Calculated values of elastic constant C12 and Poisson's ratio for crystals of three elements

Calculations with PBEsol in the unnamed code yield the elastic constant C12 and Poisson's ratio for 8 crystals of three elements. These values make up the table. The formula alone fixes the mean atomic mass listed in the table.

| crystal | structure | C12 (GPa) | mean atomic mass (u) | Poisson's ratio |
|---|---|---|---|---|
| CuRuMo2 | P4mm | 262.68 | 89 | 0.3895 |
| Zn2Ni6C | Fm-3m | 170.63 | 55 | 0.3197 |
| Al2CuRu | P4/mmm | 127.08 | 55 | 0.2742 |
| WMoC | I4_1md | 110.32 | 97 | 0.2493 |
| Zn8Se3S5 | P3m1 | 55.45 | 58 | 0.3083 |
| Y3ZnN | Pm-3m | 41.02 | 69 | 0.2152 |
| AlIn4Sb5 | R3m | 30.26 | 110 | 0.2891 |
| Ge4TeSe3 | R3m | 25.56 | 82 | 0.2281 |

On the whole, the crystals with the higher elastic constant C12 are also those with the higher Poisson's ratio. Compare Al2CuRu with Zn8Se3S5. The elastic constant C12 is 127.08 GPa for Al2CuRu and 55.45 GPa for Zn8Se3S5. The Poisson's ratio, however, is 0.2742 for Al2CuRu and 0.3083 for Zn8Se3S5, so it is lower for Al2CuRu. A further exception appears when WMoC is compared with AlIn4Sb5. Here WMoC shows the higher elastic constant C12 (110.32 GPa against 30.26 GPa). Yet its Poisson's ratio of 0.2493 is lower than the 0.2891 found for AlIn4Sb5. At 262.68 GPa, the elastic constant C12 of CuRuMo2 is the highest in the table. At the other end stands Ge4TeSe3, with 25.56 GPa.